## Mean nearest-neighbour distance and formation energy of crystals of space group R3, as calculated

What you see in the table are the mean nearest-neighbour distance and formation energy of 7 crystals of space group R3, calculated with RPBE using GPAW. Keep in mind that the mean atomic mass comes from the formula, not from the calculations.

| crystal | mean nearest-neighbour distance (Å) | mean atomic mass (u) | formation energy (eV/atom) |
|---|---|---|---|
| Ru4Si3Pb | 2.4741 | 87 | -0.174 |
| Ru4Si3Sn | 2.4682 | 76 | -0.363 |
| Ru4Si3Ge | 2.4269 | 70 | -0.492 |
| Ru4Si3C | 2.2158 | 63 | -0.181 |
| AlIn3O6 | 2.0354 | 47 | -1.679 |
| Al3InO6 | 1.9307 | 29 | -2.351 |
| Mg2TiSiO6 | 1.8904 | 22 | -2.580 |

Whichever of the two you sort by, mean atomic mass or mean nearest-neighbour distance, the sequence of crystals is the same. Of all the crystals here, Ru4Si3Pb has the largest mean nearest-neighbour distance, at 2.4741 Å, and Mg2TiSiO6 has the smallest, at 1.8904 Å.